The table lists the maximum atomic spin moment and mean nearest-neighbour distance of 16 films that contain palladium. The values were calculated with PBEsol in VASP 6.6.1.

<table>
<tr><th>crystal</th><th>crystal structure</th><th>film</th><th>max. spin moment of an atom (μB)</th><th>mean nearest-neighbour distance (Å)</th></tr>
<tr><td>Mn2CoPd(110)</td><td>P4/mmm</td><td>8.3 Å</td><td>3.683</td><td>2.469</td></tr>
<tr><td>FePd3(111)</td><td>Cu3Au type</td><td>11.0 Å</td><td>3.274</td><td>2.633</td></tr>
<tr><td>FeNi2Pd2Pt(100)</td><td>C2</td><td>8.7 Å</td><td>3.129</td><td>2.525</td></tr>
<tr><td>FeNi4Pd2(100)</td><td>C2/m</td><td>4.2 Å</td><td>2.991</td><td>2.441</td></tr>
<tr><td>Co2Pd3(001)</td><td>–</td><td>10 Å, Co at the surface</td><td>2.064</td><td>2.556</td></tr>
<tr><td>CoNiPd(110)</td><td>I4mm</td><td>5.5 Å</td><td>1.977</td><td>2.424</td></tr>
<tr><td>Co2Pd(110)</td><td>I4/mmm</td><td>5.5 Å</td><td>1.922</td><td>2.408</td></tr>
<tr><td>Co5Pd(110)</td><td>P4/mmm</td><td>3.6 Å</td><td>1.889</td><td>2.331</td></tr>
<tr><td>Co3CuPd2(11-20)</td><td>–</td><td>8 Å, Cu at the surface</td><td>1.875</td><td>2.377</td></tr>
<tr><td>Co3NiPd(001)</td><td>–</td><td>8 Å, Ni at the surface</td><td>1.869</td><td>2.358</td></tr>
<tr><td>Co2NiPd(110)</td><td>Pmmm</td><td>8.3 Å</td><td>1.863</td><td>2.409</td></tr>
<tr><td>NiPd(100)</td><td>C2/m</td><td>8.5 Å</td><td>0.846</td><td>2.500</td></tr>
<tr><td>Ni5Pd2(100)</td><td>C2/m</td><td>8.0 Å</td><td>0.824</td><td>2.448</td></tr>
<tr><td>Ni2Pd(010)</td><td>Immm</td><td>3.5 Å</td><td>0.821</td><td>2.415</td></tr>
<tr><td>Ni2Au5Pd3(11-20)</td><td>–</td><td>7 Å, Ni at the surface</td><td>0.812</td><td>2.609</td></tr>
<tr><td>Ni3AuPd2(100)</td><td>–</td><td>13 Å, Au at the surface</td><td>0.792</td><td>2.509</td></tr>
</table>

In this table, the mean nearest-neighbour distance and the maximum atomic spin moment show no clear relation.